Listed below are 8 crystals of space group P4/mmm that contain platinum with their Fermi velocity, product of resistivity and mean free path and formation energy. All values were computed with PBEsol using VASP.

| crystal | mean Fermi velocity (×10⁵ m/s) | resistivity × mean free path (×10⁻¹⁶ Ω m²) | formation energy (eV/atom) |
|---|---|---|---|
| InAgPt2 | 5.95 | 19.0 | −0.315 |
| TiAgPt2 | 2.19 | 10.9 | −0.488 |
| NbPtRh2 | 3.80 | 10.0 | −0.623 |
| Pt2WMo | 4.16 | 7.5 | −0.244 |
| CoPtSi2 | 5.12 | 7.0 | −0.366 |
| NbPtMo2 | 5.19 | 5.5 | −0.171 |
| NiPt2Ru | 2.96 | 4.7 | 0.056 |
| PdPt3 | 3.28 | 4.0 | −0.020 |

The table shows a broad inverse relation between product of resistivity and mean free path and formation energy: a larger product of resistivity and mean free path usually accompanies a lower formation energy. The trend does not hold for InAgPt2 relative to NbPtRh2: product of resistivity and mean free path 19.0 ×10⁻¹⁶ Ω m² against 10.0 ×10⁻¹⁶ Ω m², formation energy −0.315 eV/atom against −0.623 eV/atom. The crystal with the larger product of resistivity and mean free path thus has the higher formation energy. No crystal in the table exceeds InAgPt2 in product of resistivity and mean free path (19.0 ×10⁻¹⁶ Ω m²), and none falls below PdPt3 (4.0 ×10⁻¹⁶ Ω m²).